Computed band gap and effective hole mass of selected crystals of three elements

Using GPAW at the PBEsol+D3(BJ) level, we calculated the band gap and effective hole mass of 9 crystals of three elements. The values are listed below. The crystal structures had been relaxed with PBEsol before these calculations were carried out.

```
crystal,structure,band gap (eV),hole mass (mₑ)
Al3SbAs2,P3m1,0.662,0.23
MgCd2Te3,Imm2,1.176,0.23
MgZnSe2,R3m,1.547,0.30
Be4SeS3,P-43m,3.750,0.41
AgHS,Pmc2_1,1.014,0.58
HgSe2C2,Pc,1.837,1.00
BaCaH4,Pmn2_1,2.112,1.07
AlBiO3,R3m,2.475,1.38
SrCaH4,Pmn2_1,2.719,2.38
```

If the crystals are compared in pairs, the one with the larger band gap usually also has the larger effective hole mass. Compare Be4SeS3 with BaCaH4: Be4SeS3 has the larger band gap (3.750 eV against 2.112 eV) but the smaller effective hole mass (0.41 mₑ against 1.07 mₑ). A further exception is MgZnSe2 compared with AgHS: MgZnSe2 has the larger band gap (1.547 eV against 1.014 eV), yet its effective hole mass is smaller (0.30 mₑ against 0.58 mₑ). The band gap ranges from 0.662 eV for Al3SbAs2 to 3.750 eV for Be4SeS3.